Table of mean nearest-neighbour distance and shear modulus for crystals that contain barium

This entry collects mean nearest-neighbour distance and shear modulus for 14 crystals that contain barium. The values come from PET-OMat-S calculations carried out in UPET 0.3.1.

```
crystal             mean nearest-neighbour distance (Å)  shear modulus (GPa)
Ba2Ca5 (C2/m)                                     3.916                  5.7
Ba2PI (R-3m)                                      3.351                 12.9
Ba2Sr2TeSe3 (P4mm)                                3.227                 21.5
BaHfBiSb (R3m)                                    3.111                 24.1
Ba2Pd5Pt5 (Cmmm)                                  2.804                 52.6
BaHfAl4Au4 (P4mm)                                 2.681                 21.0
Ba2CeWS6 (P4/mmm)                                 2.679                 27.0
Ba2LaNbO6 (Fm-3m)                                 2.276                 43.6
KBaTa2O6 (Fm-3m)                                  2.209                102.3
Ba2ScNbO6 (P4/mmm)                                2.201                 87.7
Ba2ScTaO6 (P4/mmm)                                2.190                 90.8
Ba2VSbO6 (P4/mmm)                                 2.187                 91.0
Ba2NbAlO6 (P4/mmm)                                2.164                100.1
Ba2FeNiO6 (P4/mmm)                                2.144                 57.1
```

In terms of mean nearest-neighbour distance, Ba2Ca5 comes top with 3.916 Å and Ba2FeNiO6 bottom with 2.144 Å. Crystals with a higher shear modulus generally have a smaller mean nearest-neighbour distance, though not without exception. KBaTa2O6 does not follow this pattern: its shear modulus is higher than that of Ba2FeNiO6 (102.3 GPa against 57.1 GPa), yet its mean nearest-neighbour distance is larger (2.209 Å against 2.144 Å).

It should be borne in mind that such calculations do not establish whether all of these crystals can be made. Some are only on paper.